# Longitudinal speed of sound, Debye temperature, formation energy and volume per atom of crystals of two elements

For 12 crystals of two elements, the longitudinal speed of sound, Debye temperature, formation energy and volume per atom were computed at the PBE level with SIESTA. The results are collected in the table.

```json
[
  {"crystal": "Hf3N4", "structure": "Fd-3m", "longitudinal speed of sound (km/s)": 5.8, "elastic Debye temperature (K)": 422, "formation energy (eV/atom)": -1.8386, "volume per atom (Å³)": 13.4},
  {"crystal": "NbW3", "structure": "Fm-3m", "longitudinal speed of sound (km/s)": 5.2, "elastic Debye temperature (K)": 353, "formation energy (eV/atom)": -0.0698, "volume per atom (Å³)": 16.6},
  {"crystal": "PdO", "structure": "P4_2/mmc", "longitudinal speed of sound (km/s)": 5.1, "elastic Debye temperature (K)": 304, "formation energy (eV/atom)": -0.4963, "volume per atom (Å³)": 13.0},
  {"crystal": "TaNb", "structure": "CsCl type", "longitudinal speed of sound (km/s)": 4.5, "elastic Debye temperature (K)": 254, "formation energy (eV/atom)": 0.0037, "volume per atom (Å³)": 18.3},
  {"crystal": "YPt2", "structure": "cubic Laves", "longitudinal speed of sound (km/s)": 4.4, "elastic Debye temperature (K)": 296, "formation energy (eV/atom)": -1.1041, "volume per atom (Å³)": 18.9},
  {"crystal": "SiGe", "structure": "Pmma", "longitudinal speed of sound (km/s)": 6.2, "elastic Debye temperature (K)": 437, "formation energy (eV/atom)": 0.0212, "volume per atom (Å³)": 22.5},
  {"crystal": "WO3", "structure": "ReO3 type", "longitudinal speed of sound (km/s)": 7.8, "elastic Debye temperature (K)": 590, "formation energy (eV/atom)": -2.1531, "volume per atom (Å³)": 14.0},
  {"crystal": "Al2Co", "structure": "Cmmm", "longitudinal speed of sound (km/s)": 6.9, "elastic Debye temperature (K)": 515, "formation energy (eV/atom)": -0.3279, "volume per atom (Å³)": 12.9},
  {"crystal": "Mg2Pt", "structure": "antifluorite", "longitudinal speed of sound (km/s)": 4.0, "elastic Debye temperature (K)": 239, "formation energy (eV/atom)": -0.5775, "volume per atom (Å³)": 20.8},
  {"crystal": "Al3Cu", "structure": "P4/mmm", "longitudinal speed of sound (km/s)": 6.3, "elastic Debye temperature (K)": 470, "formation energy (eV/atom)": -0.0984, "volume per atom (Å³)": 15.1},
  {"crystal": "NaPt2", "structure": "cubic Laves", "longitudinal speed of sound (km/s)": 4.1, "elastic Debye temperature (K)": 293, "formation energy (eV/atom)": -0.3507, "volume per atom (Å³)": 18.1},
  {"crystal": "InBi", "structure": "zinc blende", "longitudinal speed of sound (km/s)": 2.8, "elastic Debye temperature (K)": 139, "formation energy (eV/atom)": -0.0051, "volume per atom (Å³)": 40.6}
]
```

The Debye temperature ranges from 139 K for InBi to 590 K for WO3. The Debye temperature is mostly higher where the longitudinal speed of sound is higher. An exception is formed by TaNb and YPt2: the longitudinal speed of sound of TaNb (4.5 km/s) is higher than that of YPt2 (4.4 km/s), yet its Debye temperature (254 K) is lower than that of YPt2 (296 K).